Data on films with (11-20) faces: work function and density of states near the Fermi level

The table below lists the work function and density of states near the Fermi level of 7 films with (11-20) faces, all calculated with optB88-vdW in CP2K. The geometries were taken from an earlier relaxation with PBE.

\begin{tabular}{lrrrr}
\hline
crystal & crystal structure & film & work function (eV) & DOS within 0.2 eV of the Fermi level (states/eV per atom) \\
\hline
InAg(11-20) & P3m1 & 4.9 Å & 4.27 & 0.47 \\
TaNbCN(11-20) & R3m & 9.5 Å & 4.24 & 0.47 \\
NbSiC2(11-20) & R3m & 9.6 Å & 4.30 & 0.33 \\
WMoC(11-20) & R3m & 7.5 Å & 4.41 & 0.73 \\
TiS(11-20) & WC type & 8.2 Å & 4.02 & 0.83 \\
Ga2SbP(11-20) & R-3m & 5.6 Å & 4.39 & 0.58 \\
Hf2Ti2CN3(11-20) & R-3m & 4.7 Å & 3.75 & 0.55 \\
\hline
\end{tabular}

Across these entries, the work function does not follow the density of states near the Fermi level in any recognizable way. The work function is largest for WMoC(11-20), at 4.41 eV, and smallest for Hf2Ti2CN3(11-20), at 3.75 eV.